# Point defects in crystals that contain tin: density of states near the Fermi level and distance to the site's neighbours

The table holds calculated density of states near the Fermi level and distance to the site's neighbours of 7 point defects in crystals that contain tin. Method: r2SCAN+D3(BJ). Program: unnamed code.

| crystal | crystal structure | defect | DOS within 0.4 eV of the Fermi level (states/eV per atom) | mean distance to neighbours (Å) |
|---|---|---|---|---|
| TaSn2Se4S2 | P3m1 | N-doped, cell of 36 atoms | 0.24 | 2.03 |
| SnO | P4/nmm | N-doped, cell of 32 atoms | 0.08 | 2.15 |
| CdSn5O6 | Pmm2 | 16.7% N | 0.13 | 2.18 |
| HfNbSnS6 | P3m1 | Zr-doped, cell of 36 atoms | 0.24 | 2.54 |
| TiPt2SnSe8 | P3m1 | Sb-doped, cell of 48 atoms | 0.23 | 2.73 |
| CdAg5Sn2 | Pmm2 | Hg-doped, cell of 32 atoms | 0.26 | 3.04 |
| CdSnTe3 | R3m | 14.3% Sb | 0.50 | 3.09 |

CdSnTe3 with 14.3% Sb has the largest distance to the site's neighbours in the table, 3.09 Å. The smallest distance to the site's neighbours belongs to N-doped TaSn2Se4S2, with 2.03 Å. Crystals with a higher density of states near the Fermi level mostly have a larger distance to the site's neighbours as well. N-doped TaSn2Se4S2 does not follow this. Its density of states near the Fermi level is higher than that of CdSn5O6 with 16.7% N, 0.24 states/eV per atom against 0.13 states/eV per atom. Yet its distance to the site's neighbours is smaller: 2.03 Å against 2.18 Å.